## Films that contain tantalum: mean nearest-neighbour distance and density of states near the Fermi level

We consider 18 films that contain tantalum. Their mean nearest-neighbour distance and density of states near the Fermi level were calculated with the unnamed plane-wave code at the PBEsol level and are listed below.

| crystal | crystal structure | film | mean nearest-neighbour distance (Å) | DOS within 0.2 eV of the Fermi level (states/eV per atom) |
|---|---|---|---|---|
| Ti10Ta5Bi3Sb2(110) | – | 12 Å, Sb at the surface | 2.779 | 0.87 |
| TiTaAl2Ag4(110) | – | 8 Å, Ta at the surface | 2.668 | 0.65 |
| Ta5Nb3Pd(100) | – | 10 Å, Nb at the surface | 2.709 | 1.14 |
| TaWMo3(010) | Cm | 4.5 Å | 2.557 | 1.13 |
| TiTa2Si2(100) | P4/mbm | 9.9 Å | 2.507 | 0.76 |
| Ta6Al7(10-11) | R-3m | 8.7 Å | 2.636 | 0.63 |
| Hf13Ta2Si10(101) | – | 8 Å, Ta at the surface | 2.583 | 0.72 |
| TaSiC2(11-20) | R3m | 8.0 Å | 1.901 | 0.24 |
| Ta2NbSi2Ge4(001) | C222 | 13.4 Å | 2.610 | 0.68 |
| TaMoO4(100) | Cmmm | 13.9 Å | 1.964 | 0.47 |
| Ta2Nb3Rh5(101) | – | 11 Å, Ta at the surface | 2.645 | 0.66 |
| Ta10NiRuW8(110) | – | 9 Å, Ni at the surface | 2.672 | 0.82 |
| Ta3NbW(100) | – | 7 Å, Nb at the surface | 2.694 | 1.03 |
| TaNb(010) | Cmmm | 4.6 Å | 2.688 | 1.36 |
| Ta8W(100) | I4/mmm | 9.8 Å | 2.734 | 0.91 |
| Ti2Ta3W5(100) | – | 8 Å, Ti at the surface | 2.663 | 1.16 |
| Ta2AlC(10-10) | P6_3/mmc | 10.6 Å | 2.297 | 0.47 |
| Ta10C3S5N2(11-20) | – | 8 Å, N at the surface | 2.217 | 0.51 |

As the mean nearest-neighbour distance increases, the density of states near the Fermi level mostly increases too. Compare TiTaAl2Ag4(110) with TaWMo3(010). The mean nearest-neighbour distance is larger for TiTaAl2Ag4(110) (2.668 Å, against 2.557 Å), while the density of states near the Fermi level of TiTaAl2Ag4(110) is lower (0.65 states/eV per atom, against 1.13 states/eV per atom). Another case that does not follow the tendency concerns Ti10Ta5Bi3Sb2(110) and Ti2Ta3W5(100). Ti10Ta5Bi3Sb2(110) has the larger mean nearest-neighbour distance of the two (2.779 Å compared with 2.663 Å), whereas its density of states near the Fermi level is lower, at 0.87 states/eV per atom compared with 1.16 states/eV per atom for Ti2Ta3W5(100). Of the crystals in the table, 3 contain carbon. Their mean density of states near the Fermi level is 0.41 states/eV per atom, and that of the others 0.87 states/eV per atom. With mean nearest-neighbour distance values of 2.668 Å and 2.688 Å, TiTaAl2Ag4(110) and TaNb(010) are close in this respect. Their densities of states near the Fermi level, 0.65 states/eV per atom and 1.36 states/eV per atom, are not.